Below are calculated minimum direct gap and electron affinity for 6 films with (010) faces that contain oxygen. The method throughout is WC, and the code is GPAW 26.7.0. The crystal structures were relaxed beforehand with PBEsol, not with the method used for these values.

```
crystal	crystal structure	film	minimum direct gap (eV)	electron affinity (eV)
TiO2(010)	Pbca	4.6 Å	3.3	4.87
NaLiAl2O4(010)	C2/m	7.1 Å	3.2	2.11
HfO2(010)	P2_1/c	10.3 Å	1.9	1.70
Ta2O5(010)	–	13 Å, O at the surface	1.7	4.91
Zn3CdO4(010)	Cm	8.3 Å	1.0	4.95
GeSnO4(010)	Cmmm	13.1 Å	0.9	6.54
```

Where the electron affinity is larger, the minimum direct gap is usually smaller. For TiO2(010) and HfO2(010) the rule breaks down. The electron affinity is 4.87 eV for TiO2(010) and 1.70 eV for HfO2(010), while the minimum direct gap is 3.3 eV for TiO2(010) and 1.9 eV for HfO2(010), so the minimum direct gap of TiO2(010) is larger. Although TiO2(010) and Zn3CdO4(010) are close in electron affinity (4.87 eV and 4.95 eV), they are well apart in minimum direct gap (3.3 eV and 1.0 eV).